### Table of band gap, ionisation energy and electron affinity for films that contain oxygen

Listed in this table are 12 films that contain oxygen, together with their band gap, ionisation energy and electron affinity. All values were calculated with LDA using SIESTA 5.4.2. Before these calculations, the structures were relaxed with a different method, PBE.

| crystal | crystal structure | film | band gap (eV) | ionisation energy (eV) | electron affinity (eV) |
|---|---|---|---|---|---|
| Ba2MnO3(001) | C2/c | 19.0 Å | 0.559 | 1.94 | 1.385 |
| YZnAsO(100) | P4/nmm | 4.0 Å | 1.208 | 4.38 | 3.176 |
| MgZnO2(11-20) | P3m1 | 8.2 Å | 2.132 | 5.94 | 3.809 |
| AlGaO3(10-11) | R-3 | 4.1 Å | 2.417 | 6.51 | 4.094 |
| TaNbO5(010) | P2_1/m | 5.8 Å | 2.132 | 6.31 | 4.180 |
| MgGaInO4(11-20) | R3m | 6.8 Å | 1.578 | 6.31 | 4.728 |
| TiWO5(100) | Pmn2_1 | 7.6 Å | 2.046 | 7.13 | 5.081 |
| SiO2(0001) | P3_221 | 7.4 Å | 3.576 | 8.72 | 5.143 |
| NbNO(001) | P2_1/c | 7.7 Å | 1.590 | 6.77 | 5.183 |
| CdSiO3(100) | C2/m | 6.7 Å | 2.195 | 7.41 | 5.216 |
| In2O3(100) | C2/m | 19.3 Å | 0.660 | 6.75 | 6.088 |
| In2Ge2O7(110) | C2/m | 15.9 Å | 1.217 | 7.54 | 6.325 |

- The ionisation energy generally increases with the electron affinity. Where the electron affinity is larger, the ionisation energy is for the most part higher too.
- Compare In2O3(100) and SiO2(0001): the electron affinity is larger for In2O3(100) (6.088 eV against 5.143 eV), whereas the ionisation energy of In2O3(100) is lower (6.75 eV against 8.72 eV). This does not follow the tendency.
- Of the crystals in the table, In2Ge2O7(110) has the largest electron affinity, at 6.325 eV, and Ba2MnO3(001) the smallest, at 1.385 eV.